For 11 crystals that contain iodine, we calculated the Poisson's ratio, formation energy and mean nearest-neighbour distance with MACE-MPA-0+D3(BJ), using MACE. The results are collected in the table below.

| crystal | structure | Poisson's ratio | formation energy (eV/atom) | mean nearest-neighbour distance (Å) |
|---|---|---|---|---|
| HfTiI8 | C2 | 0.241 | −1.19 | 2.7111 |
| InCuI2Br2 | P2/m | 0.292 | −0.74 | 2.6210 |
| AgI | wurtzite | 0.434 | −0.42 | 2.8115 |
| Mg2PbI6 | R3m | 0.268 | −1.24 | 3.0274 |
| Cu2ICl | P4mm | 0.331 | −0.36 | 2.4610 |
| NiIBr | R3m | 0.273 | −0.51 | 2.6037 |
| LiInI2Br2 | P2/m | 0.307 | −1.22 | 2.7662 |
| K2PtI3Br | Amm2 | 0.239 | −1.20 | 2.7989 |
| Bi4I3Br | Cm | 0.310 | −0.57 | 3.0561 |
| MgZnI4 | P2/m | 0.270 | −1.10 | 2.8670 |
| La3YI4O4 | I4mm | 0.202 | −3.09 | 2.6795 |

The Poisson's ratio ranges from 0.202 for La3YI4O4 to 0.434 for AgI. The formation energy and the Poisson's ratio broadly follow each other in this table: where one is higher, the other is mostly higher. An example that does not fit is MgZnI4, whose formation energy (−1.10 eV/atom) is higher than that of LiInI2Br2 (−1.22 eV/atom), although its Poisson's ratio (0.270) is lower than that of LiInI2Br2 (0.307). A further exception is K2PtI3Br compared with Mg2PbI6. The formation energy of K2PtI3Br is higher (−1.20 eV/atom versus −1.24 eV/atom), while its Poisson's ratio is lower (0.239 versus 0.268).